For 8 crystals that contain silver, the density, mean nearest-neighbour distance and density of states near the Fermi level were calculated with PBEsol using VASP 6.6.1, and the results are collected in the table below.

```
crystal,structure,density (g/cm³),mean nearest-neighbour distance (Å),DOS within 0.2 eV of the Fermi level (states/eV per atom)
NiCu2Ag,P2_1/m,9.731,2.51,0.52
Hf4CuAg,C2/m,12.921,2.86,0.48
GaCuAgPt,Pmmm,12.646,2.65,0.40
Ni2AgSn2,P3m1,9.236,2.58,0.37
Al4Ag3,C2/m,6.317,2.73,0.30
InAg6Pb,P4/mmm,10.897,2.93,0.29
LiIn2Ag,F-43m,7.248,2.95,0.27
Ag2AuSn,F-43m,11.958,2.88,0.24
```

Crystals with a higher density of states near the Fermi level tend to have a smaller mean nearest-neighbour distance, although the relation is not strict. Hf4CuAg departs from this tendency: its density of states near the Fermi level is higher than that of Ni2AgSn2 (0.48 states/eV per atom against 0.37 states/eV per atom), yet its mean nearest-neighbour distance is larger (2.86 Å against 2.58 Å). The largest mean nearest-neighbour distance in the table belongs to LiIn2Ag, at 2.95 Å, while the smallest is that of NiCu2Ag, at 2.51 Å.